The table lists 12 crystals of space group P2/m that contain molybdenum with their densities, calculated with PBE in SIESTA. The column of mean atomic mass was obtained from the formula alone.

\begin{tabular}{lrr}
\hline
crystal & density (g/cm³) & mean atomic mass (u) \\
\hline
ZrCrMo2 & 8.604 & 84 \\
Hf3Mo3CN5 & 11.188 & 75 \\
AlAgPt2Mo12 & 11.029 & 105 \\
NiPtMo2 & 12.691 & 111 \\
CrWMoO9 & 4.520 & 40 \\
YNbMo2 & 8.050 & 93 \\
ZrWMo2N4 & 10.181 & 65 \\
NbW2Mo & 14.002 & 139 \\
TiMo7 & 9.423 & 90 \\
ScCrMo2 & 7.598 & 72 \\
HfCrMo2 & 10.900 & 106 \\
ZrNbMo2 & 8.796 & 94 \\
\hline
\end{tabular}

Where the density is higher, the mean atomic mass is mostly higher too. Hf3Mo3CN5 and ZrNbMo2 run against this. Hf3Mo3CN5 has the higher density (11.188 g/cm³ against 8.796 g/cm³), but its mean atomic mass, 75 u, is lower than the 94 u of ZrNbMo2.

The volume per atom of ZrNbMo2 is 17.7 Å³, that of Hf3Mo3CN5 is 11.2 Å³. Since density is the mean atomic mass divided by this volume, the greater room taken by the atoms of ZrNbMo2 makes it the less dense crystal, although its atoms are heavier. NbW2Mo has the highest density (14.002 g/cm³) and CrWMoO9 the lowest density (4.520 g/cm³). It is expected that PBE gives slightly larger volumes than measured and hence slightly low densities.